# Crystals of space group P3 that contain carbon: formation energies

The following table contains calculated values: the formation energies of 9 crystals of space group P3 that contain carbon, obtained with PBE in VASP. The column with the mean atomic mass requires no calculation, since it is determined by the formula alone.

```
crystal     mean atomic mass (u)  formation energy (eV/atom)
Si2SnCO8                      26                     -1.9459
TiWCN                         64                     -0.5530
TiTa3Cr2C6                    64                      0.0374
Si9Sn2C                       42                      0.1482
Si9SnC2                       33                      0.1192
TiSi2CO8                      20                     -2.3803
ZrSi5SnC5                     34                      0.2936
Si3C                          24                      0.1645
TaSi5SnC5                     42                      0.3644
```

The formation energy is highest for TaSi5SnC5, at 0.3644 eV/atom, and lowest for TiSi2CO8, at -2.3803 eV/atom. Sorting the crystals by formation energy gives no recognizable order in the mean atomic mass.